### Point defects in crystals that contain hafnium: density of states near the Fermi level and defect formation energy

For 13 point defects in crystals that contain hafnium we tabulate the density of states near the Fermi level and defect formation energy. These are computed results, obtained with r2SCAN using GPAW.

| crystal | crystal structure | defect | DOS within 0.4 eV of the Fermi level (states/eV per atom) | defect formation energy (eV) |
|---|---|---|---|---|
| HfTiCN | P4/mmm | C interstitial, cell of 33 atoms | 0.281 | 3.996 |
| Hf2Ti3CN4 | R3m | N-on-C antisite, cell of 40 atoms | 0.354 | −1.723 |
| HfTiCO | R3m | Ti-on-Hf antisite, cell of 28 atoms | 0.363 | −0.118 |
| Hf3TaSi8 | C222 | Hf vacancy (next to 2 Hf, 10 Si and 2 Ta), cell of 23 atoms | 0.317 | 4.156 |
| MgHfB4 | Pmmm | Mg-on-Hf antisite, cell of 24 atoms | 0.174 | 2.409 |
| Hf2Al3 | Fdd2 | Al interstitial, cell of 31 atoms | 0.392 | 4.273 |
| Hf2NbC3 | I4/mmm | Nb-on-Hf antisite, cell of 30 atoms | 0.243 | 0.828 |
| HfTiTa2Si8 | Pm | Ta-on-Si antisite (site 3 of 8), cell of 24 atoms | 0.401 | 1.492 |
| SrHfB2C2 | P-3m1 | Sr vacancy, cell of 23 atoms | 0.229 | −1.778 |
| Hf5N5O2 | C2/m | Hf vacancy (next to 5 N and 1 O), cell of 35 atoms | 0.086 | 6.097 |
| HfNbAlC | P-3m1 | Hf vacancy, cell of 31 atoms | 0.454 | 5.925 |
| ZrHfTa2Si4 | Pmm2 | Hf vacancy, cell of 31 atoms | 0.497 | 2.444 |
| Hf3Al2WC2 | P3m1 | W interstitial, cell of 33 atoms | 0.392 | 2.075 |

We find no clear pattern linking the defect formation energy to the density of states near the Fermi level in this set.

All defects considered here are neutral. Their energies are given for atoms exchanged with the pure elements.